## Table of c-axis product of resistivity and mean free path, c-axis Drude plasma energy and maximum zone-centre phonon frequency without LO shift for crystals that contain iridium

The table lists the c-axis product of resistivity and mean free path, c-axis Drude plasma energy and maximum zone-centre phonon frequency without LO shift of 11 crystals that contain iridium, calculated with PBEsol in Quantum ESPRESSO.

| crystal | structure | c-axis product of resistivity and mean free path (×10⁻¹⁶ Ω m²) | c-axis Drude plasma energy (eV) | max. phonon at Γ, no LO shift (cm⁻¹) |
|---|---|---|---|---|
| IrO2 | rutile | 15.475 | 3.233 | 752.3 |
| ScIrSi3 | I4mm | 19.764 | 3.608 | 459.9 |
| NbRhIr2 | P4/mmm | 11.869 | 5.430 | 208.0 |
| IrRu | WC type | 4.767 | 8.065 | 233.0 |
| LiIr | WC type | 895.597 | 0.508 | 450.6 |
| PtIr3 | P-6m2 | 4.166 | 7.689 | 203.6 |
| TiAgIr2 | P4/mmm | 13.316 | 3.564 | 226.3 |
| CuIr | P4/mmm | 5.247 | 6.366 | 256.9 |
| CdIrSi3 | I4mm | 17.007 | 4.294 | 418.9 |
| Al3NiIrRu | P4mm | 26.280 | 3.978 | 407.6 |
| NbIr | P4/mmm | 6.005 | 7.874 | 208.0 |

Most crystals with a higher maximum zone-centre phonon frequency without LO shift also show a larger c-axis product of resistivity and mean free path. Compare IrO2 and Al3NiIrRu. The maximum zone-centre phonon frequency without LO shift is 752.3 cm⁻¹ for IrO2 and 407.6 cm⁻¹ for Al3NiIrRu, and the c-axis product of resistivity and mean free path is 15.475 ×10⁻¹⁶ Ω m² for IrO2 and 26.280 ×10⁻¹⁶ Ω m² for Al3NiIrRu. The crystal with the higher maximum zone-centre phonon frequency without LO shift thus has the smaller c-axis product of resistivity and mean free path, against the tendency. IrO2 has the highest maximum zone-centre phonon frequency without LO shift in the table, 752.3 cm⁻¹, and PtIr3 the lowest, 203.6 cm⁻¹.